Calculated maximum shift of a host atom, outward shift of the neighbours, density of states near the Fermi level and defect formation energy across point defects in crystals that contain platinum

The table below lists the maximum shift of a host atom, outward shift of the neighbours, density of states near the Fermi level and defect formation energy of 7 point defects in crystals that contain platinum, all calculated with PBEsol in VASP.

```
crystal,crystal structure,defect,max. shift of a host atom (Å),mean outward shift of neighbours (Å),DOS within 0.4 eV of the Fermi level (states/eV per atom),defect formation energy (eV)
LiMg2Pt,Heusler,"Mg vacancy, cell of 31 atoms",0.93,-0.4,0.35,1.31
Pt2Ge,P-62m,"Pt vacancy (11-fold site), cell of 26 atoms",0.16,0.0,0.22,0.34
Pt3Se4S2,C2/m,"S vacancy, cell of 26 atoms",0.12,0.0,0.30,1.94
Mg2AgPt,P4/mmm,"Mg vacancy, cell of 31 atoms",0.10,0.0,0.32,2.12
ZrPtSi2,Pmc2_1,"Si vacancy (next to 2 Pt, 4 Si and 4 Zr), cell of 31 atoms",0.09,0.0,0.52,2.33
Al4Co2PtRu,Cmmm,"Co-on-Pt antisite, −1.5% biaxial strain in the (001) plane, cell of 32 atoms",0.08,0.0,0.38,1.04
FeCo2Ni4Pt,P-4m2,"Pt-on-Fe antisite, cell of 32 atoms",0.06,0.0,1.17,0.00
```

- For maximum shift of a host atom, the extremes are the Mg vacancy in LiMg2Pt (0.93 Å), with the largest value, and the Pt-on-Fe antisite in FeCo2Ni4Pt (0.06 Å), with the smallest value.
- In most cases, the crystals with a larger maximum shift of a host atom show a lower density of states near the Fermi level.
- Exceptions exist. Take the Mg vacancy in LiMg2Pt: its maximum shift of a host atom, 0.93 Å, is larger than that of the S vacancy in Pt3Se4S2, 0.12 Å. Yet its density of states near the Fermi level, 0.35 states/eV per atom, is higher than that of the S vacancy in Pt3Se4S2, 0.30 states/eV per atom.

These are neutral defects, and each energy assumes atoms are exchanged with the pure elements.